**Results for crystals that contain boron: energy of the first bright exciton and refractive index at 589 nm with excitons**

For 6 crystals that contain boron, energy of the first bright exciton and refractive index at 589 nm with excitons were calculated with HSE06+BSE in VASP. The table sums up what came out. The crystal structures had been relaxed beforehand with r2SCAN+rVV10. The mean atomic mass column is worked out from the formula and is not an output of the calculations.

| crystal | structure | mean atomic mass (u) | first bright exciton (eV) | refractive index at 589 nm, with excitons |
|---|---|---|---|---|
| BS | R-3m | 21 | 3.8 | 2.66 |
| GaB2N3 | Amm2 | 22 | 4.1 | 2.27 |
| BN | R3m | 12 | 5.2 | 2.21 |
| BN | zinc blende | 12 | 10.0 | 2.20 |
| BN | P6_3/mmc | 12 | 5.2 | 2.18 |
| BN | wurtzite | 12 | 9.4 | 2.16 |

In most cases a higher energy of the first bright exciton goes along with a lower mean atomic mass. GaB2N3 goes against this: its energy of the first bright exciton is higher than that of BS (4.1 eV against 3.8 eV), yet its mean atomic mass is higher (22 u against 21 u). The highest energy of the first bright exciton in the table belongs to BN (zinc blende), at 10.0 eV, and the lowest to BS, at 3.8 eV.